**Crystals that contain tungsten compared by density and mean nearest-neighbour distance**

We calculated the density and mean nearest-neighbour distance of 10 crystals that contain tungsten with PET-MAD-S 1.6 in UPET, and the table summarizes the results. The mean atomic mass in the table is not a result of the calculations. It follows directly from the formula.

```
crystal,structure,mean atomic mass (u),density (g/cm³),mean nearest-neighbour distance (Å)
NbW4,C2/m,165.7,16.83,2.7410
Ag2W3,Fmmm,153.5,15.50,2.7242
Ta3W2C5,Immm,97.1,14.96,2.1956
Ta3WC4,Cmmm,96.8,14.77,2.2154
WMoN2,Cm,77.0,12.66,2.1639
AlW,R-3m,105.4,11.48,2.7293
TaWMo2N4,P3m1,76.6,10.44,1.9601
HfWO5,Pc,63.2,7.69,1.8778
BaW2O6,C2/m,66.8,7.32,1.9908
AlGaWO6,P-42_1m,41.8,6.95,1.9026
```

Looking at the mean nearest-neighbour distance column, the largest value is 2.7410 Å for NbW4 and the smallest is 1.8778 Å for HfWO5. Crystals with a higher mean atomic mass mostly have a larger mean nearest-neighbour distance as well, though this is a tendency and not a strict rule. The trend does not hold for Ag2W3 and AlW. The mean atomic mass is 153.5 u for Ag2W3 and 105.4 u for AlW, while the mean nearest-neighbour distance is 2.7242 Å and 2.7293 Å respectively, so the mean nearest-neighbour distance of Ag2W3 is smaller.